## Crystals of four elements: maximum atomic spin moment and band gap on the k-point mesh

Below are maximum atomic spin moment and band gap on the k-point mesh of 15 crystals of four elements, calculated with r2SCAN using VASP. The structures used here had earlier been relaxed with PBE+U. Zero stands for any gap under 0.1 eV. Unlike the other columns, the mean atomic mass needs no calculation beyond the formula.

| crystal | structure | mean atomic mass (u) | max. spin moment of an atom (μB) | gap on the k-point mesh (eV) |
|---|---|---|---|---|
| CaZrV2O8 | I-4m2 | 30 | 0.0 | 2.7 |
| MgV2Pb3O9 | Cm | 59 | 0.0 | 2.4 |
| CsK2NiF6 | P-1 | 38 | 0.9 | 0.6 |
| Ba5ZrV4O15 | P1 | 49 | 1.0 | 0.2 |
| Sr3Ca3V5O15 | P1 | 34 | 1.5 | 0.3 |
| Rb2KNi2F7 | I4/mmm | 38 | 1.7 | 3.2 |
| KNaVF5 | Cmcm | 26 | 1.9 | 1.2 |
| Rb2VCrF10 | Pmc2_1 | 33 | 2.0 | 0.0 |
| BaSr2Cr2O7 | I4/mmm | 44 | 2.1 | 0.0 |
| VCoBiO5 | P-1 | 50 | 2.7 | 1.5 |
| NaCrTl2F6 | Fm-3m | 60 | 2.9 | 3.1 |
| Sr4CrCuO6 | Cmcm | 47 | 3.0 | 0.6 |
| Fe5B3O9F | Cm | 26 | 3.7 | 0.0 |
| Li3CrFe2O6 | C2/m | 23 | 4.1 | 1.0 |
| Mn2WSO7 | P2_1 | 40 | 4.5 | 3.0 |

The 7 crystals that contain vanadium have a mean maximum atomic spin moment of 1.3 μB, the others one of 2.9 μB. Sorting the table by maximum atomic spin moment leaves the mean atomic mass without any clear pattern.